The following table presents the mean nearest-neighbour distance and band gap of 11 crystals of space group Fmm2 that contain germanium, as calculated with r2SCAN using the unnamed plane-wave code. The mean atomic mass follows from the formula of each compound and is included for reference, not as a calculated result.

| crystal | mean nearest-neighbour distance (Å) | band gap (eV) | mean atomic mass (u) |
|---|---|---|---|
| CdAg2GeSe2S2 | 2.392 | 0.536 | 78 |
| Ag2HgGeSe2S2 | 2.397 | 0.217 | 89 |
| Co2Ni2Si7Ge | 2.300 | 0.000 | 42 |
| Si3Ge4Sn | 2.414 | 0.276 | 62 |
| SiGe4Sn3 | 2.522 | 0.000 | 84 |
| MgAg2GeSe2S2 | 2.379 | 0.827 | 67 |
| W2MoSi4Ge2 | 2.599 | 0.000 | 80 |
| BaCuGe3 | 2.709 | 0.000 | 84 |
| SiGe4Sn3C8 | 1.994 | 1.728 | 48 |
| Si3Ge | 2.364 | 0.321 | 39 |
| SrCuGe3 | 2.636 | 0.000 | 74 |

Crystals with a larger mean nearest-neighbour distance generally have a smaller band gap, although the relation is not strict. A counterexample is provided by Si3Ge4Sn and Co2Ni2Si7Ge. With a mean nearest-neighbour distance of 2.414 Å, Si3Ge4Sn exceeds the 2.300 Å of Co2Ni2Si7Ge in this respect, yet its band gap is larger: 0.276 eV, as opposed to 0.000 eV for Co2Ni2Si7Ge.